Results for crystals that contain titanium, band gaps

This log entry collects the band gaps of 8 crystals that contain titanium, calculated at the RPBE level in Quantum ESPRESSO. Structures were relaxed beforehand with LDA. The column for mean atomic mass is fixed by each formula and was not calculated.

```json
[
  {"crystal": "Mg2TiGeO6", "structure": "R3", "band gap (eV)": 3.492, "mean atomic mass (u)": 27},
  {"crystal": "Ba2ZrTiO6", "structure": "Amm2", "band gap (eV)": 2.845, "mean atomic mass (u)": 51},
  {"crystal": "Ba2HfTiO6", "structure": "Amm2", "band gap (eV)": 2.785, "mean atomic mass (u)": 60},
  {"crystal": "ZrTi3O8", "structure": "C2/m", "band gap (eV)": 2.077, "mean atomic mass (u)": 30},
  {"crystal": "Sc2TiGeO6", "structure": "R3", "band gap (eV)": 1.705, "mean atomic mass (u)": 31},
  {"crystal": "La2TiBiO6", "structure": "Fm-3m", "band gap (eV)": 0.000, "mean atomic mass (u)": 63},
  {"crystal": "HfTiN2", "structure": "P-6m2", "band gap (eV)": 0.000, "mean atomic mass (u)": 64},
  {"crystal": "HfTiCN", "structure": "P3m1", "band gap (eV)": 0.000, "mean atomic mass (u)": 63}
]
```

On the whole, band gap and mean atomic mass move in opposite directions. Where the band gap is larger, the mean atomic mass is mostly lower. An exception is Ba2ZrTiO6 against ZrTi3O8. Its band gap is larger (2.845 eV against 2.077 eV), yet its mean atomic mass is higher (51 u against 30 u).